# Crystals of four elements: Fermi velocity and density of states near the Fermi level from calculation

We calculated the Fermi velocity and density of states near the Fermi level of 10 crystals of four elements using PBEsol as implemented in GPAW 26.7.0. The table below collects the values. All crystal structures had been relaxed beforehand using PBE. Unlike the other columns, the mean atomic mass required no calculation beyond the formula.

```
crystal   structure  mean Fermi velocity (×10⁵ m/s)  mean atomic mass (u)  DOS within 0.2 eV of the Fermi level (states/eV per atom)
InCuPtSn      F-43m                           7.475                   123                                                       0.49
HgSiBiN        P3m1                           3.140                   113                                                       0.16
InTlSeS      P4/mmm                           7.228                   108                                                       0.50
TiCoRuW        P4mm                           3.227                    98                                                       0.79
NiCuAgSn      F-43m                           7.992                    87                                                       0.42
TaNbSiC         R3m                           4.969                    78                                                       0.67
LiInAsCl      P-6m2                           2.242                    58                                                       1.14
MgCuSeS        Pmm2                           2.946                    50                                                       0.69
TiAlCoCu       P4mm                           2.831                    49                                                       0.73
LiNbSO         Pmm2                           2.954                    37                                                       0.31
```

Where the mean atomic mass was higher, the Fermi velocity was usually higher too. One exception was HgSiBiN compared with NiCuAgSn. Its mean atomic mass was higher, at 113 u versus 87 u, but its Fermi velocity, at 3.140 ×10⁵ m/s, was lower than the 7.992 ×10⁵ m/s of NiCuAgSn. The expected order also failed to hold for LiInAsCl and LiNbSO. It was LiInAsCl that had the higher mean atomic mass, 58 u against 37 u, but the Fermi velocity of LiInAsCl was lower, 2.242 ×10⁵ m/s against 2.954 ×10⁵ m/s for LiNbSO. The highest Fermi velocity belonged to NiCuAgSn (7.992 ×10⁵ m/s), the lowest to LiInAsCl (2.242 ×10⁵ m/s).